## Table of longitudinal speed of sound and density for crystals that contain aluminium

For 15 crystals that contain aluminium, the table gives the longitudinal speed of sound and density as calculated with EAM in LAMMPS.

```
crystal             longitudinal speed of sound (km/s)  density (g/cm³)
MgAl7 (P-6m2)                                    6.474              2.5
Al5Co (P4/mmm)                                   6.077              3.4
Al5Ag (P2/m)                                     5.608              4.0
Al12Cu3Pt (Im-3m)                                5.566              4.8
TiAlCu (P3m1)                                    5.230              4.9
Al3CoNi (R3m)                                    6.391              5.0
Ti2Al5Pt (P2)                                    5.201              5.4
AlNiCu2Ag (Pm)                                   4.506              7.6
AlNi3 (Cu3Au type)                               6.045              7.6
AlMo3 (Immm)                                     5.798              8.1
TiAlAg6 (Pmm2)                                   4.043              8.7
AlCu7Ag8 (P3m1)                                  4.096              9.2
AlCoNiPt (Pmm2)                                  4.470             10.8
AlW2Mo (Imm2)                                    5.355             12.5
TiAlPt4 (F-43m)                                  3.865             14.5
```

Of the crystals in the table, TiAlPt4 has the highest density, 14.5 g/cm³, and MgAl7 the lowest density, 2.5 g/cm³. Crystals with a higher density tend to have a lower longitudinal speed of sound, though not without exception. AlMo3 and TiAlCu depart from this pattern. The density is higher for AlMo3 (8.1 g/cm³) than for TiAlCu (4.9 g/cm³), yet the longitudinal speed of sound of AlMo3, at 5.798 km/s, is higher than the 5.230 km/s found for TiAlCu.